Calculated with HSE06 in the unnamed plane-wave code: band gap and lattice parameter a of 10 crystals of the ReO3 type.

| crystal | band gap (eV) | a (Å) |
|---|---|---|
| Cu3As | 1.716 | 4.593 |
| Na3P | 0.920 | 5.478 |
| Li3N | 1.723 | 3.844 |
| Ag3P | 1.982 | 4.813 |
| Cu3P | 1.442 | 4.406 |
| WO3 | 1.735 | 3.782 |
| ReO3 | 0.000 | 3.727 |
| Na3N | 0.000 | 4.700 |
| Cu3N | 0.972 | 3.817 |
| Au3N | 1.238 | 4.280 |

Only one element changes in the series Cu3N 0.972 eV, Cu3P 1.442 eV, Cu3As 1.716 eV. The band gap rises at every step down the group. Sorting by band gap does not bring out any clear order in lattice parameter a.